The following table gives the ionisation energy and minimum direct gap of 15 films that contain gallium. The values are results of r2SCAN calculations carried out in the unnamed code.

```
crystal,crystal structure,film,ionisation energy (eV),minimum direct gap (eV)
AlGa2P2N(010),–,"12 Å, N at the surface",5.1,0.2
Ga4SbAsP2(11-20),R3m,6.1 Å,5.3,0.6
GaInAsN(11-20),R3m,5.7 Å,5.2,0.9
Al4GaP5(100),Imm2,5.8 Å,5.7,0.9
GaInAg2Se4(100),I-4,12.0 Å,5.9,0.9
Y2ScGaN4(010),Cm,8.1 Å,3.4,0.9
AlGaBAs3(11-20),P3m1,9.6 Å,5.2,1.1
GaAlSb2(110),I-42d,13.0 Å,4.9,1.3
Al2Ga3SbP4(11-20),R3m,7.9 Å,5.3,1.5
AlGa2P3(010),–,"12 Å, P at the surface",5.8,2.1
Al2GaInSbAs3(010),Cm,4.2 Å,5.5,2.1
AlGa2N3(100),Imm2,9.5 Å,5.9,2.5
AlGaTeO6(100),P-42_1m,4.6 Å,8.4,2.6
Li3AlGa2Se3S3(010),Cm,11.0 Å,6.0,2.7
Al3GaP2N2(11-20),P3m1,3.5 Å,6.0,3.1
```

The minimum direct gap ranges from 0.2 eV for AlGa2P2N(010) to 3.1 eV for Al3GaP2N2(11-20). Sorting the table by ionisation energy shows the minimum direct gap increasing for the most part.

An exception is Ga4SbAsP2(11-20): its ionisation energy is higher than that of GaAlSb2(110) (5.3 eV against 4.9 eV), yet its minimum direct gap is smaller (0.6 eV against 1.3 eV). Another exception is found for GaInAg2Se4(100) and Al2Ga3SbP4(11-20). The ionisation energy of GaInAg2Se4(100) (5.9 eV) is higher than that of Al2Ga3SbP4(11-20) (5.3 eV), whereas the minimum direct gap of GaInAg2Se4(100), at 0.9 eV, is smaller than the 1.5 eV obtained for Al2Ga3SbP4(11-20). Al4GaP5(100) and AlGa2P3(010) have almost the same ionisation energy (5.7 eV and 5.8 eV) but a clearly different minimum direct gap (0.9 eV and 2.1 eV). Dividing the table by whether the crystals contain aluminium gives a mean minimum direct gap of 1.8 eV for the 11 that do and 0.8 eV for those that do not.